### Table of volume per atom and minimum direct gap for crystals of two elements

For 14 crystals of two elements I computed the volume per atom and minimum direct gap with LDA. The calculations were carried out in GPAW, and the table summarizes the results.

| crystal | structure | volume per atom (Å³) | minimum direct gap (eV) |
|---|---|---|---|
| Ga2Te3 | Cc | 29.443 | 0.51 |
| SnC | P6_3mc | 15.440 | 1.08 |
| WO3 | P6/mmm | 14.564 | 1.37 |
| AgH | wurtzite | 10.512 | 1.90 |
| LiBr | rock salt | 18.934 | 5.10 |
| TiO2 | rutile | 10.106 | 1.85 |
| TiO2 | fluorite | 8.887 | 1.82 |
| CeO2 | rutile | 15.180 | 2.28 |
| La2S3 | Pnma | 23.566 | 0.73 |
| AlN | NiAs type | 8.285 | 5.45 |
| Na2Se | antifluorite | 24.510 | 2.03 |
| SrTe | rock salt | 34.733 | 2.24 |
| SnO2 | CdI2 type | 12.943 | 2.15 |
| RuSi | P2_13 | 12.720 | 0.31 |

I find the largest volume per atom for SrTe (34.733 Å³) and the smallest volume per atom for AlN (8.285 Å³). I see no systematic connection between the volume per atom and the minimum direct gap in these data.

I find a clear difference in volume per atom between CeO2 and SrTe, 15.180 Å³ against 34.733 Å³, even though their minimum direct gaps are close at 2.28 eV and 2.24 eV. Splitting the table, the 5 crystals that contain oxygen average 12.336 Å³ in volume per atom, while the others average 19.794 Å³.